Calculations with PW91, run in SIESTA 5.4.2, supply the band gap and ionisation energy of the 10 films with (110) faces in the table. Before these calculations, the crystal structures had been relaxed with PBEsol.

```
crystal        crystal structure                   film  band gap (eV)  ionisation energy (eV)
ZrTiO4(110)                 C2/m                  3.6 Å          3.663                    7.36
Si2N2O(110)                    –  9 Å, N at the surface          3.650                    6.74
Ba2YNbO6(110)              Fm-3m                 11.9 Å          2.865                    4.94
SnSiO4(110)               C222_1                 15.3 Å          2.570                    8.30
In2Si2O7(110)               C2/m                 10.4 Å          2.262                    7.26
GaCuSe2(110)               I-42d                  7.9 Å          1.272                    5.11
Pb5Se4S(110)              I4/mmm                 12.1 Å          1.008                    4.39
InAs(110)            zinc blende                  8.6 Å          0.977                    4.90
GaAs(110)            zinc blende                 10.1 Å          0.844                    4.86
CdGeAs2(110)               I-42d                  8.4 Å          0.615                    4.93
```

The band gap and the ionisation energy mostly rise together in this table. Compare Pb5Se4S(110) with CdGeAs2(110): the band gap of Pb5Se4S(110), 1.008 eV, exceeds that of CdGeAs2(110), 0.615 eV, yet the ionisation energy of Pb5Se4S(110), 4.39 eV, is lower than the 4.93 eV of CdGeAs2(110). The band gap ranges from 0.615 eV for CdGeAs2(110) to 3.663 eV for ZrTiO4(110).